Table of Debye temperature and mean nearest-neighbour distance for crystals that contain nitrogen

Calculations with PET-OMat-S in UPET give the Debye temperature and mean nearest-neighbour distance listed below for 9 crystals that contain nitrogen.

| crystal | structure | elastic Debye temperature (K) | mean nearest-neighbour distance (Å) |
|---|---|---|---|
| Ta4CrRu3N4 | I4mm | 455.7 | 2.1375 |
| Hf5TiN6 | P2/m | 492.8 | 2.2344 |
| Hf3Ti2NbN6 | Amm2 | 535.4 | 2.1973 |
| AlMo2N3 | R32 | 604.7 | 2.0890 |
| TaNbN2 | Imm2 | 644.4 | 2.2396 |
| Ti3NbN4 | P4/mmm | 740.9 | 2.1139 |
| AlB5P2N4 | Cm | 757.6 | 1.5957 |
| TiCrN2 | P-3m1 | 768.9 | 2.0812 |
| ScAl5N6 | P-4m2 | 802.1 | 1.9290 |

- In most cases, the crystals with a larger mean nearest-neighbour distance are those with a lower Debye temperature.
- The tendency does not hold for every pair. For TaNbN2, the mean nearest-neighbour distance is larger than for Ta4CrRu3N4 (2.2396 Å and 2.1375 Å), but the Debye temperature is higher (644.4 K and 455.7 K).
- Although the mean nearest-neighbour distance of AlMo2N3 (2.0890 Å) is close to that of TiCrN2 (2.0812 Å), their Debye temperature differs clearly: 604.7 K against 768.9 K.
- Among these crystals, the mean nearest-neighbour distance of TaNbN2 is the largest, at 2.2396 Å. That of AlB5P2N4 is the smallest, at 1.5957 Å.